This table lists the distance to the site's neighbours, substitution energy and change in volume per atom of 8 point defects in crystals that contain silicon. All values were calculated with PBEsol in the unnamed plane-wave code.

| crystal | crystal structure | defect | mean distance to neighbours (Å) | substitution energy (eV) | change in volume (%) |
|---|---|---|---|---|---|
| Si7Ge | R3 | In-doped, cell of 32 atoms | 2.5973 | 0.6 | 1.069 |
| Si2N2O | Cmc2_1 | Cd-doped, cell of 40 atoms | 2.1048 | 8.8 | 2.599 |
| Si2Ge2SnC | P3m1 | Bi-doped, −2% biaxial strain in the (0001) plane, cell of 24 atoms | 2.5672 | 1.9 | 1.820 |
| InCuSiSe4 | I-4 | B-doped, cell of 35 atoms | 2.0686 | 1.5 | −1.502 |
| SiC | P6_3mc | Ge-doped, cell of 48 atoms | 2.1492 | 4.7 | 3.407 |
| TiTaSi2Ge2 | C2 | Nb-doped, cell of 36 atoms | 2.8817 | −0.3 | 0.049 |
| WSi2 | P6_222 | Co-doped, cell of 27 atoms | 2.5520 | 0.2 | −0.072 |
| ZrSiC2 | P3m1 | B-doped, cell of 48 atoms | 2.0518 | 1.3 | 0.969 |

Cd-doped Si2N2O has the highest substitution energy in the table, at 8.8 eV. Nb-doped TiTaSi2Ge2 has the lowest substitution energy, at −0.3 eV. In most cases a larger change in volume per atom goes with a higher substitution energy. Take In-doped Si7Ge and B-doped InCuSiSe4. The change in volume per atom of In-doped Si7Ge is larger, 1.069 % against −1.502 %. But its substitution energy is lower, 0.6 eV against 1.5 eV. The mean substitution energy is 0.7 eV for the 3 crystals that contain germanium. It is 3.3 eV for all the others.